The table we put together listed the bulk modulus, band gap and volume per atom of 9 crystals that contain arsenic, all calculated with r2SCAN in GPAW 26.7.0.

| crystal | structure | bulk modulus (GPa) | band gap (eV) | volume per atom (Å³) |
|---|---|---|---|---|
| In2SbAs | P4/mmm | 63.16 | 0.000 | 25.545 |
| PdAs2 | Pa-3 | 120.93 | 0.000 | 18.275 |
| TaAs | NiAs type | 181.34 | 0.000 | 17.347 |
| Al2AsP | P-6m2 | 102.57 | 0.000 | 17.064 |
| NbAs2 | C2/m | 135.29 | 0.000 | 18.197 |
| Ga2AgAsSe2 | I-4m2 | 62.79 | 0.333 | 24.313 |
| RuAs2 | Pnnm | 161.82 | 0.560 | 16.878 |
| Li2Mg2BiAs | P-4m2 | 41.57 | 1.007 | 22.695 |
| KMnAs | P4/nmm | 29.85 | 1.239 | 24.720 |

There was a rough trend the other way round: a larger volume per atom tended to come with a lower bulk modulus. An exception we marked was In2SbAs. Its volume per atom of 25.545 Å³ was larger than the 22.695 Å³ of Li2Mg2BiAs, but its bulk modulus of 63.16 GPa came out higher than the 41.57 GPa of Li2Mg2BiAs. TaAs and Al2AsP had nearly the same volume per atom, 17.347 Å³ and 17.064 Å³, but clearly different bulk moduli, 181.34 GPa and 102.57 GPa. TaAs stood out with the highest bulk modulus of the set, 181.34 GPa, and KMnAs with the lowest bulk modulus, 29.85 GPa.